Point defects in crystals that contain tin compared by density of states near the Fermi level and defect formation energy

This covers 18 point defects in crystals that contain tin. The density of states near the Fermi level and defect formation energy in the table were all obtained from PBEsol calculations in GPAW 26.7.0.

| crystal | crystal structure | defect | DOS within 0.4 eV of the Fermi level (states/eV per atom) | defect formation energy (eV) |
|---|---|---|---|---|
| TaSnS2 | P6_3/mmc | O interstitial, cell of 33 atoms | 0.3 | -1.91 |
| SnGeSiC | P3m1 | Sn vacancy (site 2 of 3), cell of 35 atoms | 0.1 | -1.27 |
| Si3Ge2Sn | P3m1 | Si-on-Sn antisite, cell of 24 atoms | 0.1 | -0.35 |
| Si3Sn | C2/m | Sn-on-Si antisite (site 2 of 3), cell of 32 atoms | 0.2 | -0.34 |
| Ge2Sn | P-3m1 | Sn-on-Ge antisite (next to 4 Ge), cell of 24 atoms | 0.1 | -0.17 |
| SiGe2Sn | R3m | Ge-on-Si antisite (site 2 of 2), cell of 32 atoms | 0.1 | -0.14 |
| SiGe5Sn2 | R3m | Ge-on-Sn antisite (next to 4 Ge), cell of 32 atoms | 0.1 | -0.10 |
| In2CdSnO4 | Pmm2 | In-on-Sn antisite, cell of 32 atoms | 0.2 | 0.05 |
| Si4Ge2SnC3 | R3m | Sn-on-Si antisite (site 3 of 4), cell of 30 atoms | 0.2 | 0.08 |
| Li2AgSn | Heusler | Ag-on-Sn antisite, cell of 32 atoms | 0.3 | 0.38 |
| AuPd3Sn2 | P-3m1 | Pd vacancy (14-fold site), cell of 35 atoms | 0.4 | 0.76 |
| CdSnAsP | R3m | P vacancy, cell of 27 atoms | 0.3 | 0.98 |
| TiSn3Te4S4 | R3m | S vacancy (next to 3 Sn), cell of 23 atoms | 0.5 | 1.26 |
| Sn | P6_3/mmc | Sn vacancy (site 1 of 2), cell of 31 atoms | 0.3 | 1.72 |
| Ti2SnB | P6_3/mmc | B vacancy, cell of 31 atoms | 0.5 | 1.96 |
| Ca2Ge2Sn | P4/mbm | Sn-on-Ca antisite, cell of 30 atoms | 0.4 | 2.07 |
| Si5Sn | P-3m1 | Si vacancy (site 1 of 5), cell of 35 atoms | 0.2 | 3.01 |
| Nb3Sn | Pm-3n | Sn vacancy, cell of 31 atoms | 1.2 | 4.76 |

The Sn vacancy in Nb3Sn has the highest defect formation energy in the table (4.76 eV), and the O interstitial in TaSnS2 has the lowest defect formation energy (-1.91 eV). There is a general tendency for the defect formation energy to be higher where the density of states near the Fermi level is higher, with some exceptions. The O interstitial in TaSnS2 and the Ge-on-Sn antisite in SiGe5Sn2 go against it. The density of states near the Fermi level of the O interstitial in TaSnS2 is higher than that of the Ge-on-Sn antisite in SiGe5Sn2 (0.3 states/eV per atom and 0.1 states/eV per atom), but the defect formation energy of the O interstitial in TaSnS2 is lower: -1.91 eV compared with -0.10 eV. These are neutral defects, with energies given for atom exchange with the pure elements.